### Mean nearest-neighbour distance, work function, surface energy and density of states near the Fermi level of films that contain silicon

The mean nearest-neighbour distance, work function, surface energy and density of states near the Fermi level given here for 8 films that contain silicon came from PBE calculations run in the unnamed plane-wave code.

| crystal | crystal structure | film | mean nearest-neighbour distance (Å) | work function (eV) | surface energy (J/m²) | DOS within 0.2 eV of the Fermi level (states/eV per atom) |
|---|---|---|---|---|---|---|
| Ti2SiGe(110) | P2/m | 4.5 Å | 2.656 | 4.52 | 1.175 | 0.7 |
| ScNbSi2(010) | Pmc2_1 | 5.2 Å | 2.533 | 3.96 | 1.920 | 1.0 |
| ZrSi2(110) | Fddd | 6.6 Å | 2.504 | 3.88 | 1.958 | 0.6 |
| HfTiSi2(110) | P2_1/m | 6.0 Å | 2.500 | 3.37 | 2.042 | 0.8 |
| LiSiGe(11-20) | R3m | 11.6 Å | 2.484 | 4.23 | 0.824 | 0.3 |
| Ni3IrSi2Ge2(100) | I4mm | 6.9 Å | 2.385 | 4.69 | 0.958 | 0.5 |
| NiPdSi(10-10) | P-62m | 5.3 Å | 2.332 | 4.66 | 1.704 | 0.4 |
| NiPdSi2(100) | Pmn2_1 | 5.1 Å | 2.300 | 4.50 | 1.401 | 0.4 |

The work function ranged from 3.37 eV for HfTiSi2(110) to 4.69 eV for Ni3IrSi2Ge2(100). In most pairs of crystals, the one with the larger work function had the lower surface energy.

NiPdSi(10-10) and LiSiGe(11-20) did not fit this. The work function of NiPdSi(10-10) was larger (4.66 eV against 4.23 eV), but its surface energy, 1.704 J/m², was higher than the 0.824 J/m² of LiSiGe(11-20). Although Ni3IrSi2Ge2(100) and NiPdSi(10-10) were close in work function, at 4.69 eV and 4.66 eV, their surface energies of 0.958 J/m² and 1.704 J/m² were clearly apart. Of the crystals in the table, 3 contain nickel. Their mean work function was 4.62 eV, against 3.99 eV for the others.